Below, the table shows the density and volume per atom of 12 crystals that contain platinum, as we calculate them with PBEsol in VASP.

```
crystal	structure	density (g/cm³)	volume per atom (Å³)
AlPt	CsCl type	12.87	14.33
CoPt9Ir6	Cm	21.36	14.42
AlPt	P2_13	12.79	14.42
PtP	rock salt	12.29	15.28
AgPt	WC type	16.08	15.64
HgPt	P4/mmm	19.02	17.27
ScPt	CsCl type	11.47	17.37
PtSe	WC type	12.33	18.45
PtSe2	fluorite	9.83	19.87
PtS2	I4_1/amd	6.78	21.15
PtSb2	I4/mmm	10.98	22.11
K8Pt4H	Pm	4.20	33.28
```

The volume per atom and the density mostly move in opposite directions: a larger volume per atom usually comes with a lower density. HgPt does not follow this trend. Its volume per atom is larger than that of AlPt (P2_13) (17.27 Å³ against 14.42 Å³), but its density is higher (19.02 g/cm³ against 12.79 g/cm³). Why is HgPt denser than AlPt (P2_13) when its volume per atom is larger? Its atoms weigh 197.8 u on average, while those of AlPt (P2_13) weigh 111.0 u. With density given by mean atomic mass over volume per atom, the heavier atoms outweigh the larger volume. The volume per atom is almost the same for HgPt (17.27 Å³) and ScPt (17.37 Å³). Their densities, 19.02 g/cm³ and 11.47 g/cm³, are clearly different.